This table gives maximum zone-centre phonon frequency without LO shift, Young's modulus, bulk modulus and elastic constant C13 for 9 crystals of three elements. The values are not measured. They were calculated with PET-OMat-S, using UPET.

\begin{tabular}{lrrrrr}
\hline
crystal & structure & max. phonon at Γ, no LO shift (cm⁻¹) & Young's modulus (GPa) & bulk modulus (GPa) & C13 (GPa) \\
\hline
NiCu2Pt & P4/mmm & 237.29 & 170.55 & 180.1 & 156.24 \\
NbGa2Ru & I-4m2 & 233.97 & 86.07 & 161.3 & 133.29 \\
ScVC2 & R-3m & 679.40 & 372.46 & 221.1 & 129.94 \\
TiCoAg2 & P4mm & 255.32 & 94.97 & 105.8 & 93.67 \\
GaFe6Si & R-3m & 337.55 & 171.08 & 164.2 & 76.66 \\
YMgPt & P-62m & 286.85 & 76.88 & 82.6 & 69.20 \\
MgHgO2 & P3m1 & 566.12 & 80.48 & 89.8 & 59.30 \\
ZnCo4Pb & P-6m2 & 253.11 & 80.68 & 126.7 & 54.69 \\
Li2AgN & P4/mmm & 654.44 & 58.65 & 48.0 & 18.68 \\
\hline
\end{tabular}

The highest Young's modulus in the table belongs to ScVC2 (372.46 GPa), and the lowest to Li2AgN (58.65 GPa). As a rule of thumb for this table, the higher the bulk modulus, the higher the Young's modulus. Not every pair of crystals follows it. NiCu2Pt and GaFe6Si do not follow this tendency. NiCu2Pt has the higher bulk modulus (180.1 GPa against 164.2 GPa), but its Young's modulus is lower (170.55 GPa against 171.08 GPa).